For 7 crystals that contain selenium, the table gives the density, volume per atom and formation energy as calculated with PET-OMat-S+D3(BJ) using UPET. The mean atomic mass is derived from the formula alone.

```
crystal	structure	density (g/cm³)	volume per atom (Å³)	mean atomic mass (u)	formation energy (eV/atom)
Sb2Te2Se	R-3m	6.4	30.0	115.54	-0.1985
WTeSe	R3m	9.8	22.2	130.14	-0.2885
Ga4Te2SeS	Cm	5.1	26.4	80.64	-0.4541
Sb4Se3SI4	Pm	5.8	30.3	105.30	-0.4945
Bi4SeS3Cl4	Pm	6.1	25.9	96.07	-0.8386
Mg4Zn4TeSe7	Pm	4.3	25.0	64.95	-0.8631
Li2Sc2TeSe3	R3m	3.6	26.7	58.54	-1.2175
```

Of the crystals listed, Sb4Se3SI4 has the largest volume per atom, at 30.3 Å³, and WTeSe the smallest, at 22.2 Å³. Sorting the table by volume per atom leaves the density without a clear pattern. To obtain the density in g/cm³, divide the mean atomic mass in u by the volume per atom in Å³ and multiply by 1.6605.